Crystals that contain copper: calculated minimum optical phonon frequency, maximum zone-centre phonon frequency without LO shift and mean nearest-neighbour distance

This memo covers 9 crystals that contain copper. Their minimum optical phonon frequency, maximum zone-centre phonon frequency without LO shift and mean nearest-neighbour distance come from HSE06 calculations run in the unnamed code and are given in the table that follows.

| crystal | structure | min. optical phonon at Γ (cm⁻¹) | max. phonon at Γ, no LO shift (cm⁻¹) | mean nearest-neighbour distance (Å) |
|---|---|---|---|---|
| CdCu2SiTe4 | Aem2 | 33 | 365.29 | 2.567 |
| Cu4AgSn | C2 | 43 | 200.21 | 2.631 |
| ZrCuN2 | P3m1 | 80 | 630.17 | 2.027 |
| In7CuAu4 | P-43m | 39 | 158.70 | 2.798 |
| Cu2O | Pn-3m | 91 | 627.22 | 1.854 |
| Al2CuRh3 | P4/mmm | 116 | 383.74 | 2.532 |
| NiCuO2 | R-3m | −771 | 670.15 | 1.844 |
| ZnCu2SiSe2S2 | C2 | 72 | 495.90 | 2.254 |
| V7Cu | I4/mmm | 93 | 316.89 | 2.511 |

Of the crystals listed, In7CuAu4 has the largest mean nearest-neighbour distance (2.798 Å) and NiCuO2 has the smallest mean nearest-neighbour distance (1.844 Å). The table shows an inverse tendency between maximum zone-centre phonon frequency without LO shift and mean nearest-neighbour distance. A higher maximum zone-centre phonon frequency without LO shift mostly comes with a smaller mean nearest-neighbour distance. CdCu2SiTe4 and V7Cu go against this tendency. The maximum zone-centre phonon frequency without LO shift of CdCu2SiTe4 (365.29 cm⁻¹) is higher than that of V7Cu (316.89 cm⁻¹), yet its mean nearest-neighbour distance (2.567 Å) is larger than the mean nearest-neighbour distance of V7Cu (2.511 Å). The phonon frequencies are listed in the table. Where a value is negative, the frequency is in fact imaginary, and the structure is not stable in the form shown.